**Calculated maximum atomic spin moment and Fermi velocity for crystals that contain cobalt**

The table lists 8 crystals that contain cobalt with their maximum atomic spin moment and Fermi velocity. We calculated these values with PBE, using FLEUR. Structural relaxation preceded these calculations and used PBEsol.

```
crystal	max. spin moment of an atom (μB)	mean Fermi velocity (×10⁵ m/s)
InFeCo2 (Heusler)	2.828	5.838
CrBe2Co (Heusler)	2.160	3.487
CoRh (WC type)	1.893	3.458
NbCo2 (CdI2 type)	1.500	3.095
AlCo2Rh (R-3m)	1.073	2.296
ScMnCoMo (P4mm)	1.064	2.140
AlCoNi (I4mm)	0.706	1.827
ZrCoSb (half-Heusler)	0.195	1.382
```

Among these crystals, the maximum atomic spin moment is largest for InFeCo2 (2.828 μB). It is smallest for ZrCoSb (0.195 μB). Sorting the crystals by maximum atomic spin moment gives exactly the same order as sorting them by Fermi velocity.